# Calculated density of states near the Fermi level and maximum atomic spin moment for films that contain silicon

For 9 films that contain silicon, density of states near the Fermi level and maximum atomic spin moment were computed at the LDA level with SIESTA 5.4.2, as listed below. Geometry relaxation was done separately, with PBE.

```
crystal         crystal structure                    film  DOS within 0.2 eV of the Fermi level (states/eV per atom)  max. spin moment of an atom (μB)
HfCoNiSi2(100)              I-4m2                   5.6 Å                                                      0.966                               0.0
TiPtSi2(010)                    –  7 Å, Ti at the surface                                                      0.739                               0.0
Mn2GaSi(100)               Pmn2_1                   7.7 Å                                                      0.683                               3.0
MnCoSi(100)                  Pnma                   5.7 Å                                                      0.694                               3.6
CoPtSi2(010)                    –  7 Å, Co at the surface                                                      0.633                               0.0
Mn2RuSi(110)                F-43m                   4.1 Å                                                      0.923                               4.0
VWMoSi2Ge(100)                  –   8 Å, V at the surface                                                      0.811                               0.9
CoRuSi2(100)                 P2_1                   4.6 Å                                                      0.999                               0.0
Fe2Si(10-10)                P-3m1                  13.6 Å                                                      0.775                               2.5
```

In this set, maximum atomic spin moment shows no clear dependence on density of states near the Fermi level. For the remaining entries the mean maximum atomic spin moment is 0.6 μB, against 3.5 μB for the 3 that contain manganese.